The maximum atomic spin moment and gap between filled and empty levels of 8 point defects in crystals that contain indium were determined by PBEsol calculations in VASP and are presented below.

```
crystal      crystal structure                                      defect  max. spin moment of an atom (μB)  gap between filled and empty levels (eV)
AlGa2InO6                   R3                  Pb-doped, cell of 40 atoms                             0.230                                     0.000
In2CdSe4                 P-42m                   P-doped, cell of 28 atoms                             0.293                                     0.285
Y6AlInN8                  C2/m                                     12.5% C                             0.298                                     0.000
Sr2In2O5                  Ima2                                       10% P                             0.298                                     0.024
LiInSi2O6                 C2/c                  Ga-doped, cell of 40 atoms                             0.313                                     0.000
ScInO3                     R-3                In vacancy, cell of 39 atoms                             0.425                                     0.143
GaInO3                      Cm  In vacancy (6-fold site), cell of 29 atoms                             0.485                                     0.219
MgGa3InCdO8                R3m                Ga vacancy, cell of 27 atoms                             0.548                                     0.000
```

The maximum atomic spin moment and the gap between filled and empty levels do not appear to be correlated in any systematic way for these crystals. P-doped In2CdSe4 and Sr2In2O5 with 10% P are almost identical in maximum atomic spin moment, with 0.293 μB and 0.298 μB, but differ markedly in gap between filled and empty levels: 0.285 eV against 0.024 eV.